Using VASP 6.6.1 with PBE, we calculated the outward shift of the neighbours and defect formation energy of 9 point defects in crystals that contain iron, and the results are collected in the table.

```
crystal      crystal structure                                                                     defect  mean outward shift of neighbours (Å)  defect formation energy (eV)
Fe2Ni3Pt3                P-4m2                       Fe vacancy (next to 4 Ni and 8 Pt), cell of 31 atoms                                 -0.01                          1.13
BaHfFe2Si2                P4mm                                               Fe vacancy, cell of 23 atoms                                 -0.06                          1.41
Fe3Co2Ni                  Cmmm                                               Co vacancy, cell of 23 atoms                                 -0.04                          1.44
Fe3Pd               Cu3Au type                                               Pd vacancy, cell of 31 atoms                                 -0.07                          2.26
Fe                         bcc                                               Fe vacancy, cell of 31 atoms                                 -0.07                          2.27
ScFeBi2O6                   R3                                 Bi vacancy (site 1 of 2), cell of 29 atoms                                  0.20                          3.65
Ba2TaFeO6               P4/mmm                                 O vacancy (next to 2 Ta), cell of 29 atoms                                  0.00                          3.90
Cs2CdFeC6N6              Fm-3m                                                N vacancy, cell of 31 atoms                                 -0.35                          4.74
FeS2                      Pnnm  S-on-Fe antisite, +2% biaxial strain in the (001) plane, cell of 24 atoms                                  0.16                          6.20
```

Sorted by defect formation energy, the crystals fall in no recognizable order of outward shift of the neighbours. The Bi vacancy in ScFeBi2O6 has the largest outward shift of the neighbours in the table, at 0.20 Å, and the N vacancy in Cs2CdFeC6N6 the smallest, at -0.35 Å.